# Computed transverse speed of sound, shear modulus, longitudinal speed of sound and lattice parameter a for crystals of space group F-43m that contain oxygen

We calculate the transverse speed of sound, shear modulus, longitudinal speed of sound and lattice parameter a of 11 crystals of space group F-43m that contain oxygen with PBEsol, using GPAW, and collect the values in the table below.

\begin{tabular}{lrrrr}
\hline
crystal & transverse speed of sound (km/s) & shear modulus (GPa) & longitudinal speed of sound (km/s) & a (Å) \\
\hline
Na4WMoO8 & 2.6 & 30.98 & 4.72 & 9.093 \\
ZnTeO4 & 1.7 & 8.00 & 5.24 & 8.545 \\
ZnIn4CdO8 & 2.7 & 50.99 & 5.60 & 9.056 \\
HfGeO4 & 2.3 & 17.95 & 6.10 & 8.514 \\
SnSiO4 & 2.9 & 22.26 & 7.34 & 8.141 \\
Mg4TiSnO8 & 4.2 & 75.44 & 7.76 & 8.490 \\
MgSc4ZnO8 & 4.4 & 75.88 & 8.06 & 8.711 \\
MgAl4CdO8 & 4.3 & 80.17 & 8.23 & 8.273 \\
TiSiO4 & 3.7 & 25.37 & 8.97 & 7.929 \\
TiCO4 & 4.1 & 34.72 & 9.41 & 7.314 \\
SiCO4 & 5.6 & 67.98 & 11.37 & 6.866 \\
\hline
\end{tabular}

Crystals with a higher longitudinal speed of sound mostly have a smaller lattice parameter a. Counter to this tendency, the lattice parameter a of MgSc4ZnO8 (8.711 Å) is larger than that of HfGeO4 (8.514 Å), even though the longitudinal speed of sound of MgSc4ZnO8 is higher (8.06 km/s vs 6.10 km/s).

Of all entries, Na4WMoO8 reaches the largest lattice parameter a (9.093 Å), while SiCO4 shows the smallest (6.866 Å). For the 3 crystals that contain silicon, the mean lattice parameter a comes to 7.645 Å. The remaining crystals average 8.499 Å.